## Calculated density of states near the Fermi level and mean nearest-neighbour distance of films that contain zirconium

We calculated the density of states near the Fermi level and mean nearest-neighbour distance of 14 films that contain zirconium with PBEsol. The calculations were run in VASP. The results are in the table.

| crystal | crystal structure | film | DOS within 0.2 eV of the Fermi level (states/eV per atom) | mean nearest-neighbour distance (Å) |
|---|---|---|---|---|
| LuZrHf2(11-20) | P-6m2 | 9.7 Å | 1.1 | 3.035 |
| Zr3Ta(10-10) | – | 11 Å, Ta at the surface | 1.5 | 2.924 |
| ZrTe(010) | Pnma | 3.7 Å | 1.1 | 2.879 |
| Zr2PtSi(001) | – | 8 Å, Si at the surface | 0.9 | 2.688 |
| Zr2Ir(101) | I4/mcm | 10.6 Å | 1.2 | 2.675 |
| ZrHfSe4(11-20) | R-3m | 4.9 Å | 0.2 | 2.613 |
| Zr2NiPt(001) | – | 8 Å, Ni at the surface | 1.0 | 2.588 |
| ZrSi(010) | Pnma | 5.7 Å | 0.4 | 2.535 |
| Zr2Hf3Si10(001) | – | 9 Å, Zr at the surface | 0.3 | 2.521 |
| Zr2SnC(11-20) | P6_3/mmc | 5.0 Å | 0.6 | 2.382 |
| Zr2Hf2CN3(11-20) | P-3m1 | 4.7 Å | 0.7 | 2.112 |
| ZrTiNbN3(110) | I4mm | 4.4 Å | 0.5 | 2.108 |
| ZrVC2(001) | – | 9 Å, V at the surface | 0.3 | 2.060 |
| ZrTi2N3(10-10) | P-3m1 | 10.6 Å | 0.5 | 2.042 |

Of all the crystals, Zr3Ta(10-10) has the highest density of states near the Fermi level (1.5 states/eV per atom). ZrHfSe4(11-20) has the lowest density of states near the Fermi level (0.2 states/eV per atom). The mean nearest-neighbour distance and the density of states near the Fermi level tend to rise together. A crystal with a larger mean nearest-neighbour distance usually has a higher density of states near the Fermi level too. ZrHfSe4(11-20) and Zr2Hf2CN3(11-20) go against this trend. The mean nearest-neighbour distance of ZrHfSe4(11-20) is larger (2.613 Å against 2.112 Å). But its density of states near the Fermi level is lower (0.2 states/eV per atom against 0.7 states/eV per atom). The mean nearest-neighbour distance of ZrHfSe4(11-20) (2.613 Å) is close to that of Zr2NiPt(001) (2.588 Å). The density of states near the Fermi level is not close, though. It is 0.2 states/eV per atom for ZrHfSe4(11-20) and 1.0 states/eV per atom for Zr2NiPt(001).